**Point defects in crystals that contain antimony, outward shift of the neighbours and maximum atomic spin moment**

The 8 point defects in crystals that contain antimony in the table are listed with their outward shift of the neighbours and maximum atomic spin moment. These were obtained from calculations with PBEsol in the unnamed code.

```
crystal     crystal structure                                      defect  mean outward shift of neighbours (Å)  max. spin moment of an atom (μB)
GaIn5SbAs5               P3m1                Ga vacancy, cell of 47 atoms                                -0.147                              0.07
CdSbS2Br                 C2/m                Sb vacancy, cell of 29 atoms                                 0.068                              0.07
GaAlSb2                  P3m1  Al vacancy (site 3 of 3), cell of 35 atoms                                -0.331                              0.09
In2Ni9Sb               P4/mmm  Ni vacancy (site 4 of 4), cell of 47 atoms                                -0.013                              0.14
K2ZrSb2S6                 P-3          S-on-Sb antisite, cell of 33 atoms                                -0.028                              0.17
ScSbTe2Se                   –  Te-on-Sb antisite, sheet, cell of 35 atoms                                 0.169                              0.19
K2NbSbO6                 Pmm2                Sb vacancy, cell of 39 atoms                                 0.102                              0.51
NiSb2O4              P4_2/mbc                Ni vacancy, cell of 27 atoms                                 0.189                              1.44
```

The maximum atomic spin moment and the outward shift of the neighbours tend to rise together. Compare the S-on-Sb antisite in K2ZrSb2S6 with the Sb vacancy in CdSbS2Br: the maximum atomic spin moment is 0.17 μB and 0.07 μB, so the S-on-Sb antisite in K2ZrSb2S6 has the larger maximum atomic spin moment. The outward shift of the neighbours of the S-on-Sb antisite in K2ZrSb2S6 (-0.028 Å) is nevertheless smaller than that of the Sb vacancy in CdSbS2Br (0.068 Å).